Crystals that contain caesium: effective electron mass, formation energy and volume per atom

The table below lists the effective electron mass, formation energy and volume per atom of 11 crystals that contain caesium. I calculated all values with AM05 in SIESTA 5.4.2.

```
crystal              structure  electron mass (mₑ)  formation energy (eV/atom)  volume per atom (Å³)
CsGeI3        cubic perovskite                 0.1                       -1.17                  41.1
CsRbCd2Br6               Fm-3m                 0.1                       -1.35                  34.2
Cs4RbCa2As3             I4/mmm                 0.2                       -0.66                  38.4
Cs4I3Br                  Im-3m                 0.3                       -1.91                  46.4
CsTl3Pb4Br12                Pm                 0.5                       -1.12                  36.9
CsRbP2H4O8                  Pm                 0.5                       -1.89                  14.0
CsLi2CuO2               I4/mmm                 0.5                       -1.24                  14.4
CsTlPb2Br6              Pmn2_1                 0.6                       -1.24                  37.2
Cs3TlPb4Br12                Pm                 0.6                       -1.36                  38.2
CsSnI2Cl                  Pmmm                 0.8                       -1.29                  42.4
CsLiCrO4                 F-43m                 3.1                       -2.22                  19.2
```

Formation energy does not follow volume per atom here in any way I can make out.